Listed below are 10 crystals that contain caesium together with their minimum direct gaps, as calculated with r2SCAN+rVV10 in VASP. The crystal structures had been relaxed beforehand with PBE. The mean atomic mass column needs no calculation, since it is fixed by the formula of each crystal.

| crystal | structure | minimum direct gap (eV) | mean atomic mass (u) |
|---|---|---|---|
| Cs2HF | R-3m | 3.8 | 71.5 |
| Cs2LaAgCl6 | Fm-3m | 4.1 | 72.5 |
| CsRbLi4Cl6 | C2/m | 5.8 | 38.2 |
| Cs2CdF4 | I4/mmm | 5.3 | 64.9 |
| CsPbI3 | cubic perovskite | 1.8 | 144.2 |
| Cs2NaLaCl6 | Fm-3m | 5.3 | 64.0 |
| Cs2InAuBr6 | Pmn2_1 | 0.8 | 105.7 |
| CsAg3O2 | P-3m1 | 1.7 | 81.4 |
| CsMgI3 | P6_3/mmc | 3.8 | 107.6 |
| Cs2RbLaCl6 | Fm-3m | 5.4 | 70.3 |

There is a general tendency for the mean atomic mass to be lower where the minimum direct gap is larger. One exception is CsPbI3: its minimum direct gap of 1.8 eV is larger than that of Cs2InAuBr6 (0.8 eV), but its mean atomic mass, 144.2 u, is higher than the 105.7 u of Cs2InAuBr6. The same kind of deviation appears for CsMgI3 relative to CsAg3O2. Here CsMgI3 has the larger minimum direct gap, 3.8 eV against 1.7 eV, and yet a mean atomic mass of 107.6 u, which is higher than the value of 81.4 u for CsAg3O2. Of the crystals in the table, CsRbLi4Cl6 has the largest minimum direct gap, at 5.8 eV, and Cs2InAuBr6 the smallest, at 0.8 eV. The 4 crystals that contain chlorine have a mean minimum direct gap of 5.2 eV, the others one of 2.9 eV.